# Crystals that contain aluminium and their volume per atom and density

We ran PET-MAD-S 1.6 calculations in UPET for 12 crystals that contain aluminium. The table shows the resulting volume per atom and density. No calculation is needed for the mean atomic mass. The formula gives it. These calculations do not show whether all of these crystals can be made. Some exist only on paper.

```
crystal      structure  mean atomic mass (u)  volume per atom (Å³)  density (g/cm³)
ScAl2InN4         R-3m                    34                 10.07             5.56
TiAlN2             R3m                    26                 11.28             3.79
Y2AlN3            Immm                    41                 12.73             5.36
Ti8Al4CN3        P-3m1                    34                 13.35             4.24
Ti4Al2CN         P-3m1                    34                 13.53             4.17
AlB3P4           P-43m                    23                 13.76             2.77
AlRu2W         Heusler                   103                 14.21            12.06
AlGaIn6N8           Pm                    56                 14.28             6.52
Al3Ga2As3N2        R3m                    47                 17.60             4.46
Al3Ga2As3P2        R3m                    51                 21.86             3.85
Al3In3As5P          Cm                    69                 25.09             4.58
Na8Al3InPb4      P-6m2                    76                 28.18             4.45
```

The volume per atom spans from 10.07 Å³ for ScAl2InN4 to 28.18 Å³ for Na8Al3InPb4. As a rule, a larger volume per atom comes with a higher mean atomic mass. There may be exceptions. Not all crystals follow it. AlB3P4 has a larger volume per atom than ScAl2InN4, 13.76 Å³ versus 10.07 Å³. Its mean atomic mass, however, is lower: 23 u versus 34 u. Split the table into two groups. The 7 crystals that contain nitrogen have a mean volume per atom of 13.26 Å³. The rest have a mean of 20.62 Å³. Similar volume per atom does not mean similar mean atomic mass. AlRu2W has 14.21 Å³ and AlGaIn6N8 has 14.28 Å³. But the mean atomic mass is 103 u for AlRu2W and 56 u for AlGaIn6N8.